**Results for crystals of three elements: net spin moment per atom and formation energy**

The following table contains calculated net spin moment per atom and formation energy for 16 crystals of three elements. The calculations were done with PBEsol in GPAW. I derived the mean atomic mass from the chemical formula, not from the calculations.

| crystal | structure | net moment per atom (μB) | formation energy (eV/atom) | mean atomic mass (u) |
|---|---|---|---|---|
| MnFeGe4 | I422 | 0.40 | −0.1580 | 67 |
| Co4GeSn | Pmc2_1 | 0.44 | −0.0471 | 71 |
| ZnNiO2 | Cm | 0.00 | −0.9155 | 39 |
| FeMo6Se8 | R-3 | 0.24 | −0.4363 | 84 |
| MnFe6Pd | P4/mmm | 2.12 | 0.1155 | 62 |
| GaFeCo2 | Cmmm | 1.26 | −0.1862 | 61 |
| CeAuSn | P6_3mc | 0.33 | −0.7222 | 152 |
| Ni6PdPt | P4/mmm | 0.61 | −0.0127 | 82 |
| Fe8Ni3Pt | P-3m1 | 1.91 | 0.0826 | 68 |
| Mn2AgTe4 | spinel | 0.89 | −0.1037 | 104 |
| NiHgF3 | cubic perovskite | 0.41 | −1.2112 | 63 |
| BaMnPd2 | P4/mmm | 1.12 | −0.0654 | 101 |
| RePbF6 | R-3m | 0.38 | −2.1095 | 63 |
| CrFeI4 | Cmmm | 0.00 | −0.3257 | 103 |
| MgMnO2 | P4/mmm | 0.78 | −1.7230 | 28 |
| MnNi6Pd | P4/mmm | 0.81 | −0.0089 | 64 |

Of the crystals in the table, MnFe6Pd has the highest formation energy (0.1155 eV/atom) and RePbF6 the lowest (−2.1095 eV/atom). The formation energy and the net spin moment per atom mostly rise together in this table: a higher formation energy usually goes with a larger net spin moment per atom. For Ni6PdPt and GaFeCo2, the trend is reversed: Ni6PdPt has the higher formation energy of the two (−0.0127 eV/atom and −0.1862 eV/atom), but the net spin moment per atom of Ni6PdPt (0.61 μB) is smaller than that of GaFeCo2 (1.26 μB). Another exception concerns CrFeI4 and MgMnO2. Although the formation energy of CrFeI4 is higher (−0.3257 eV/atom compared with −1.7230 eV/atom), its net spin moment per atom (0.00 μB) is smaller than that of MgMnO2 (0.78 μB). I find a mean formation energy of 0.0071 eV/atom for the 4 crystals that contain palladium, and −0.6547 eV/atom for the rest.